## The substitution energy and density of states near the Fermi level of cadmium-doped crystals

In the following table you will find 16 cadmium-doped crystals together with their substitution energy and density of states near the Fermi level. All of these numbers were calculated with PBEsol in GPAW.

```
crystal     crystal structure                      defect  substitution energy (eV)  DOS within 0.4 eV of the Fermi level (states/eV per atom)
ScTaPd6                P4/mmm  Cd-doped, cell of 32 atoms                      1.45                                                       0.14
TiSb2                  I4/mcm  Cd-doped, cell of 24 atoms                      1.21                                                       0.55
Ca2NiH4                  Cmmm  Cd-doped, cell of 28 atoms                      1.42                                                       0.27
CuSe2                    Pnnm  Cd-doped, cell of 24 atoms                     -0.36                                                       0.43
Li5Tl2                   R-3m  Cd-doped, cell of 28 atoms                      0.30                                                       0.35
LiAuSn2                 P-3m1  Cd-doped, cell of 36 atoms                      0.73                                                       0.34
Cu2GeS3                  Imm2  Cd-doped, cell of 30 atoms                      0.07                                                       0.14
Sb2Te3                   C2/m  Cd-doped, cell of 30 atoms                     -0.42                                                       0.55
Li2AlGa2Ge                 Cm  Cd-doped, cell of 24 atoms                      0.48                                                       0.29
MoB4                     Immm  Cd-doped, cell of 25 atoms                      4.06                                                       0.16
Mg2Al5                 I4/mmm  Cd-doped, cell of 35 atoms                      0.15                                                       0.38
Al2CuAu                P2_1/m  Cd-doped, cell of 32 atoms                      1.10                                                       0.23
AgAu                     R-3m  Cd-doped, cell of 32 atoms                     -0.32                                                       0.29
Au2PbP2                  Cmcm  Cd-doped, cell of 30 atoms                      0.47                                                       0.31
AlRh3                P6_3/mmc  Cd-doped, cell of 24 atoms                      2.21                                                       1.03
Ti3Al8Mo                 Imm2  Cd-doped, cell of 24 atoms                      0.75                                                       0.58
```

If I sort the crystals by substitution energy, the densities of states near the Fermi level show no clear pattern along the list. Each defect is neutral, and its energy is taken relative to the pure elements with which atoms are exchanged.